**Crystals of three elements, calculated density of states near the Fermi level, Debye temperature and elastic constant C13**

Values of density of states near the Fermi level, Debye temperature and elastic constant C13 are given for 8 crystals of three elements. All were obtained from PBEsol calculations performed with Quantum ESPRESSO.

| crystal | DOS within 0.2 eV of the Fermi level (states/eV per atom) | elastic Debye temperature (K) | C13 (GPa) |
|---|---|---|---|
| WSi3C4 (P3m1) | 0.25 | 735.9 | 90.64 |
| TiRu6Mo (P4/mmm) | 1.17 | 496.4 | 233.08 |
| YRu2Si2 (I4/mmm) | 0.51 | 449.2 | 111.75 |
| SrGa2H2 (P-3m1) | 0.05 | 404.9 | 19.36 |
| CaCuO2 (P4/mmm) | 0.17 | 562.1 | 34.29 |
| WSi2C3 (I-4m2) | 0.54 | 534.2 | 173.91 |
| KCu4S3 (P4/mmm) | 0.46 | 278.2 | 43.50 |
| Co3PdSi4 (R3) | 0.42 | 532.1 | 159.99 |

Among the crystals listed, the elastic constant C13 gives no clear indication of the Debye temperature. The highest and lowest values of the Debye temperature are those of WSi3C4 (735.9 K) and KCu4S3 (278.2 K). The 4 crystals in the table that contain silicon differ in mean Debye temperature from the others: 562.9 K compared with 435.4 K.